Lattice parameter a and density of crystals with the antifluorite structure: calculated values

We calculated the lattice parameter a and density of 15 crystals with the antifluorite structure using PBE as implemented in VASP 6.6.1. The table below collects the values. The column of mean atomic masses derived from the formulas, not from the calculations.

| crystal | a (Å) | density (g/cm³) | mean atomic mass (u) |
|---|---|---|---|
| Ga2Cl | 7.078 | 3.28 | 58 |
| Re2Te | 6.131 | 14.41 | 167 |
| Si2Sn | 6.570 | 4.09 | 58 |
| P2Te | 6.540 | 4.50 | 63 |
| Pd2Ge | 5.885 | 9.31 | 95 |
| Na2Sb | 7.388 | 2.76 | 56 |
| Sb2As | 6.984 | 6.21 | 106 |
| Ga2Cd | 6.520 | 6.03 | 84 |
| Y2Te | 7.176 | 5.49 | 102 |
| Y2Os | 6.774 | 7.87 | 123 |
| Pt2F | 5.704 | 14.64 | 136 |
| Ni2Cu | 5.434 | 7.49 | 60 |
| Mg2Al | 6.638 | 1.72 | 25 |
| Co2Ru | 5.538 | 8.57 | 73 |
| Sr2Os | 7.257 | 6.35 | 122 |

No crystal in the table exceeded the density of Pt2F, which came to 14.64 g/cm³, and none fell below the 1.72 g/cm³ of Mg2Al. The density and the mean atomic mass tended to go up together in this table.

A counterexample came from Ni2Cu and Y2Te: with 7.49 g/cm³ the density of Ni2Cu was higher than the 5.49 g/cm³ of Y2Te, but its mean atomic mass of 60 u was lower than 102 u. What made Y2Te less dense than Ni2Cu was the space its atoms took up, 30.79 Å³ each compared with 13.37 Å³. Density is the mean atomic mass divided by the volume per atom, and the larger volume of Y2Te outweighed the greater mass of its atoms.